The 15 crystals that contain manganese in the table below are compared by their maximum atomic spin moments, which were computed with VASP 6.6.1 at the TPSS level. Before these calculations, the structures of the crystals had been relaxed with a different method, PBE. While the other values come from the calculations, the mean atomic mass is fixed by the formula of each crystal. Whether all of these crystals can be made is not something these calculations can show, and some of them are purely hypothetical.

| crystal | structure | max. spin moment of an atom (μB) | mean atomic mass (u) |
|---|---|---|---|
| MnH4BrClO2 | Cm | 4.47 | 23 |
| Mn3TeO6 | R-3 | 4.45 | 39 |
| MnSnO3 | R-3 | 4.42 | 44 |
| MgMnTe2 | P-4m2 | 4.24 | 84 |
| MnPd2Sb | Heusler | 4.01 | 97 |
| Mn2GaAg4Si | R-3m | 3.95 | 80 |
| LiMnO2 | R3m | 3.71 | 23 |
| NbMnO4 | I-4m2 | 3.64 | 35 |
| Mn4H5 | P-42m | 3.13 | 25 |
| Mn6GaInC2 | P4/mmm | 2.75 | 54 |
| Mn2CdFe4Sn | R-3m | 2.65 | 71 |
| Mn2GaFeC | P4/mmm | 1.84 | 49 |
| MnFeB2 | Pmn2_1 | 1.84 | 33 |
| Mn3Al | Fm-3m | 1.51 | 48 |
| NbMn2 | P6_3/mmc | 0.93 | 68 |

For these crystals, the mean atomic mass and the maximum atomic spin moment vary without any clear connection to each other. The two ends of the range of maximum atomic spin moment are MnH4BrClO2, with the largest maximum atomic spin moment of 4.47 μB, and NbMn2, with the smallest maximum atomic spin moment of 0.93 μB.